Using FLEUR with PW91, we obtained the density of states near the Fermi level, degree of spin polarisation near the Fermi level and maximum atomic spin moment of 9 crystals that contain ruthenium, listed in the table below. All crystals entered the calculations in structures previously relaxed with PBEsol. Mean atomic masses are taken from the formulas and do not depend on the calculations.

| crystal | DOS within 0.2 eV of the Fermi level (states/eV per atom) | degree of spin polarisation (%) | max. spin moment of an atom (μB) | mean atomic mass (u) |
|---|---|---|---|---|
| HoRu2Ge2 (I4/mmm) | 4.0 | 86.0 | 3.590 | 102.47 |
| CdNi2Ru (Heusler) | 1.3 | 55.8 | 1.137 | 82.72 |
| MgRu2 (cubic Laves) | 1.2 | 1.6 | 0.452 | 75.48 |
| Co4NiRu3 (Amm2) | 1.2 | 3.4 | 1.459 | 74.70 |
| NiCu2Ru (I4/mmm) | 1.1 | 51.0 | 0.947 | 71.71 |
| ZrRuN2 (P4/mmm) | 0.7 | 29.3 | 0.384 | 55.08 |
| NbRuO4 (Cmmm) | 0.7 | 18.1 | 0.204 | 43.00 |
| MnRu2Ge (Heusler) | 0.6 | 93.6 | 2.861 | 82.43 |
| RuPbO3 (cubic perovskite) | 0.5 | 8.3 | 0.928 | 71.25 |

In most pairs of crystals, the one with the higher mean atomic mass also has the larger maximum atomic spin moment. MgRu2 and NiCu2Ru go against this tendency. MgRu2 has the higher mean atomic mass (75.48 u against 71.71 u), yet its maximum atomic spin moment, 0.452 μB, is smaller than that of NiCu2Ru, 0.947 μB. At the top of the maximum atomic spin moment range stands HoRu2Ge2 with 3.590 μB. At the bottom stands NbRuO4 with 0.204 μB. For CdNi2Ru the mean atomic mass is 82.72 u and the maximum atomic spin moment 1.137 μB. For MnRu2Ge the values are 82.43 u and 2.861 μB, close in the first and clearly different in the second.